## Crystals of space group R3: density and volume per atom

The density and volume per atom given here for 11 crystals of space group R3 are computed values. They come from PET-MAD-S 1.6 calculations carried out with UPET. The mean atomic mass in the table comes from the formula alone. No calculation was needed for it.

| crystal | density (g/cm³) | volume per atom (Å³) | mean atomic mass (u) |
|---|---|---|---|
| K6NbAsSe8 | 3.339 | 32.1 | 64.6 |
| ZnSn5Se6 | 4.896 | 32.0 | 94.4 |
| Pt4Bi7Sb | 12.850 | 25.5 | 197.1 |
| ZrCdAu6Se6 | 8.693 | 25.4 | 132.8 |
| TaNbAg2O6 | 8.038 | 12.1 | 58.6 |
| Si6GeC5 | 3.539 | 11.8 | 25.1 |
| MgHfZnSnO6 | 7.073 | 11.3 | 48.3 |
| Co4Si3Ge | 7.516 | 10.8 | 49.1 |
| AlGa2InO6 | 6.254 | 10.0 | 37.7 |
| Li2NbVO6 | 4.222 | 10.0 | 25.4 |
| AlB5N6 | 3.468 | 6.6 | 13.8 |

The volume per atom of K6NbAsSe8 is the largest in this set, at 32.1 Å³. At the other end, AlB5N6 has a volume per atom of 6.6 Å³. The mean atomic mass generally increases with the volume per atom. This holds for most, though not necessarily all, of the crystals. K6NbAsSe8 and Pt4Bi7Sb run against this trend. K6NbAsSe8 has the larger volume per atom (32.1 Å³ against 25.5 Å³). Yet its mean atomic mass is lower, at 64.6 u against 197.1 u. These calculations say nothing about whether all the crystals can be made. A few of them exist only on paper.